**Crystals of space group P-3m1: density and volume per atom**

This table covers 11 crystals of space group P-3m1. Its columns hold the density and volume per atom, which we obtain from r2SCAN calculations in the unnamed plane-wave code. We obtain the mean atomic mass from the formula alone, not from the calculations.

| crystal | density (g/cm³) | volume per atom (Å³) | mean atomic mass (u) |
|---|---|---|---|
| MgHfAl2O6 | 5.582 | 10.49 | 35 |
| Mg2SnS3 | 3.638 | 20.04 | 44 |
| Zr2TiN3 | 6.721 | 11.21 | 45 |
| Zr3CN2 | 6.993 | 12.41 | 52 |
| Zr3Mo3C2N4 | 7.626 | 11.64 | 53 |
| Zr2HfS6 | 5.035 | 20.27 | 61 |
| Ba2CaHf3O9 | 7.721 | 14.25 | 66 |
| CaGe2Sn2 | 5.338 | 26.30 | 85 |
| InCu | 7.881 | 18.79 | 89 |
| CoNi3Cu2Sn6 | 8.536 | 17.42 | 90 |
| InBi2N3 | 10.323 | 15.41 | 96 |

On the whole, the crystals with the higher mean atomic mass also have the higher density. Zr2HfS6 and Zr2TiN3 break the tendency. The mean atomic mass is higher for Zr2HfS6 (61 u, against 45 u), while the density is lower for Zr2HfS6 (5.035 g/cm³, against 6.721 g/cm³). We see that Zr2HfS6 is less dense than Zr2TiN3 despite its heavier atoms. Each atom of Zr2HfS6 takes up 20.27 Å³, while each atom of Zr2TiN3 takes up 11.21 Å³. Because density is mass per atom divided by volume per atom, the larger volume decides the outcome. We find the highest density for InBi2N3, at 10.323 g/cm³, and the lowest density for Mg2SnS3, at 3.638 g/cm³.